### Exercise: band gaps for a set of crystals that contain sulfur

The band gaps of 17 crystals that contain sulfur appear in the table that follows. They come from calculations with PBE+D3, carried out in GPAW 26.7.0. All geometries were taken from earlier relaxations with PBEsol. The mean atomic mass column is obtained from the formula alone, not from the computed results.

```
crystal             mean atomic mass (u)  band gap (eV)
Mg2ZnHgS4 (Cm)                      55.4           1.68
AlGaIn2S6 (P-6m2)                   51.9           0.36
AlGa2InS6 (Cm)                      47.4           1.55
Zn4SeS3 (P3m1)                      54.6           1.67
In2SeS2 (Cc)                        74.5           1.50
CdS (wurtzite)                      72.2           1.22
Zn4Be2TeSe3S2 (Cm)                  59.0           1.47
Tl8Te2SeC4S (R3m)                  128.1           0.00
Zn2Cd2SeS3 (P3m1)                   66.3           0.77
In4Se5S (P1)                        88.6           1.08
Mg3CdS4 (P3m1)                      39.2           2.18
Zn3Cd3SeS5 (P3m1)                   64.4           1.24
LaLuMgS4 (I4mm)                     66.6           1.67
Al2GaInS6 (R3)                      43.1           1.65
Cd4Te3S (Cm)                       108.1           0.47
HgS (zinc blende)                  116.3           0.00
Hg4TeSeS2 (P1)                     134.1           0.00
```

- Splitting the table, the mean band gap is 1.84 eV for the 3 crystals that contain magnesium and 0.93 eV for the remaining ones.
- The band gap and the mean atomic mass broadly move in opposite directions: the crystals with a larger band gap are, for the most part, those with a lower mean atomic mass.
- Compare In2SeS2 with AlGaIn2S6: In2SeS2 has the larger band gap, 1.50 eV as against 0.36 eV, and yet its mean atomic mass (74.5 u) is higher than that of AlGaIn2S6 (51.9 u).